### Mean nearest-neighbour distance, effective hole mass and band gap in crystals that contain fluorine

For 13 crystals that contain fluorine, mean nearest-neighbour distance, effective hole mass and band gap were calculated with PBEsol, using VASP 6.6.1. The results are collected below.

```
crystal	mean nearest-neighbour distance (Å)	hole mass (mₑ)	band gap (eV)
Ba2IBrF2 (P4mm)	2.93	1.013	4.18
TlF (rock salt)	2.76	0.436	1.82
CsAgF2 (P4/mmm)	2.71	1.764	1.31
BaCuTeF (P4/nmm)	2.64	0.474	0.86
Ag4Cl3F (P4/mmm)	2.49	0.643	0.48
CsTlF3 (Fm-3m)	2.46	0.917	1.91
Ca3PbF8 (Pm-3m)	2.39	2.220	4.94
Ba2Na2H3F3 (P-4m2)	2.24	2.019	3.29
La2In2N3F3 (Pm)	2.21	2.604	1.39
MgBrF (P6_3/mmc)	2.13	1.558	3.85
Na2PtF6 (P-3m1)	2.09	3.299	2.26
BaAlGaO3F2 (P-62c)	1.94	1.880	4.05
NaO3F (P2_13)	1.78	5.141	2.69
```

Ba2IBrF2 and NaO3F mark the two ends of the range in mean nearest-neighbour distance, with 2.93 Å and 1.78 Å. Crystals with larger effective hole masses mostly have smaller mean nearest-neighbour distances. Compare Ba2IBrF2 and BaCuTeF. With 1.013 mₑ, the effective hole mass of Ba2IBrF2 is larger than the 0.474 mₑ of BaCuTeF, yet its mean nearest-neighbour distance, 2.93 Å, is larger than 2.64 Å.

Measured band gaps are usually larger than those calculated with PBEsol.